**Crystals of space group Cmmm: net spin moment per atom and degree of spin polarisation near the Fermi level**

Calculations with LDA, run in SIESTA 5.4.2, supplied the net spin moment per atom and degree of spin polarisation near the Fermi level of the 6 crystals of space group Cmmm collected in the table below. The geometry of each crystal came from an earlier relaxation with PBE, a method other than the one used for the values here. The mean atomic mass does not come from the calculations at all but simply from the composition in the formula.

<table>
<tr><th>crystal</th><th>net moment per atom (μB)</th><th>degree of spin polarisation (%)</th><th>mean atomic mass (u)</th></tr>
<tr><td>Fe3Co</td><td>2.3</td><td>16.45</td><td>56.6</td></tr>
<tr><td>VBiN2F2</td><td>0.2</td><td>43.89</td><td>54.3</td></tr>
<tr><td>Mn3FeNi4</td><td>2.0</td><td>55.08</td><td>56.9</td></tr>
<tr><td>Fe4Co3Pt</td><td>2.1</td><td>71.71</td><td>74.4</td></tr>
<tr><td>Fe4Co3Ni</td><td>2.1</td><td>71.81</td><td>57.4</td></tr>
<tr><td>Fe4Co3Pd</td><td>2.1</td><td>72.58</td><td>63.3</td></tr>
</table>

Broadly speaking, a higher mean atomic mass goes hand in hand with a higher degree of spin polarisation near the Fermi level in this table. Fe3Co and VBiN2F2 go against the tendency: Fe3Co has the higher mean atomic mass of the two (56.6 u against 54.3 u), while its degree of spin polarisation near the Fermi level is lower (16.45 % against 43.89 %). When only one element changes, down a group of the periodic table, the degree of spin polarisation near the Fermi level goes up at some steps and down at others: Fe4Co3Ni 71.81 %, Fe4Co3Pd 72.58 %, Fe4Co3Pt 71.71 %. Although Fe3Co and Mn3FeNi4 share almost the same mean atomic mass, namely 56.6 u and 56.9 u, they differ markedly in degree of spin polarisation near the Fermi level, with 16.45 % and 55.08 %.